Results for films that contain gallium: surface energy and mean nearest-neighbour distance

We calculate the surface energy and mean nearest-neighbour distance of 10 films that contain gallium with PET-OMAD-S, using UPET, and collect the values in the table below.

```
crystal            crystal structure    film  surface energy (J/m²)  mean nearest-neighbour distance (Å)
AlGa(100)                       C2/m  14.2 Å                   0.68                               2.8234
Ta3Ga2(100)                   P4/mbm   6.9 Å                   2.78                               2.5983
GaIn4As5(11-20)                  R3m   8.5 Å                   0.51                               2.5706
GaInTeS(100)                  Pmn2_1   6.1 Å                   0.51                               2.5317
YGa2Pt2(100)                  I4/mmm   4.1 Å                   1.30                               2.4994
AlGa2Sb2P(11-20)                P3m1   8.4 Å                   0.53                               2.4938
AlGa2InAs4(11-20)                R3m  10.3 Å                   0.60                               2.4658
GaIn2AsP2(010)                  Imm2  12.3 Å                   0.71                               2.4402
LiGaS2(010)                   Pna2_1  11.8 Å                   0.50                               2.2682
Ga2PN(11-20)                     R3m   5.3 Å                   0.80                               2.0076
```

The surface energy does not follow the mean nearest-neighbour distance in any clear way here.